**Crystals of two elements compared by Fermi velocity and mean nearest-neighbour distance**

I run SCAN calculations in VASP for 14 crystals of two elements, and the table shows the resulting Fermi velocity and mean nearest-neighbour distance. The mean atomic mass is taken from the formula, not from the calculations.

| crystal | structure | mean Fermi velocity (×10⁵ m/s) | mean nearest-neighbour distance (Å) | mean atomic mass (u) |
|---|---|---|---|---|
| SnSb | rock salt | 14.157 | 3.060 | 120.2 |
| TiRh | CsCl type | 3.577 | 2.670 | 75.4 |
| ZnSe | rock salt | 4.534 | 2.653 | 72.2 |
| InBi | CsCl type | 11.864 | 3.342 | 161.9 |
| AgPt | P4/nmm | 4.335 | 2.758 | 151.5 |
| NbAg | Cmmm | 5.766 | 2.723 | 100.4 |
| YSe | rock salt | 8.563 | 2.875 | 83.9 |
| TmN | rock salt | 1.053 | 2.397 | 91.5 |
| LaPd3 | Cu3Au type | 7.866 | 2.961 | 114.5 |
| CuAg2 | I4/mmm | 10.975 | 2.688 | 93.1 |
| LiNb | CsCl type | 4.964 | 2.705 | 49.9 |
| Al2Co | antifluorite | 6.029 | 2.416 | 37.6 |
| AlAg | P-3m1 | 8.465 | 2.705 | 67.4 |
| AlP | rock salt | 6.401 | 2.516 | 29.0 |

The mean nearest-neighbour distance and the mean atomic mass mostly go together. A larger mean nearest-neighbour distance usually comes with a higher mean atomic mass. Compare LiNb with TmN. The mean nearest-neighbour distance is 2.705 Å for LiNb and 2.397 Å for TmN. The mean atomic mass is 49.9 u and 91.5 u. So LiNb has the larger mean nearest-neighbour distance and yet the lower mean atomic mass. InBi has the largest mean nearest-neighbour distance in the table, 3.342 Å, and TmN the smallest, 2.397 Å. TmN has a mean atomic mass of 91.5 u and Al2Co one of 37.6 u, although their mean nearest-neighbour distance is almost the same (2.397 Å and 2.416 Å).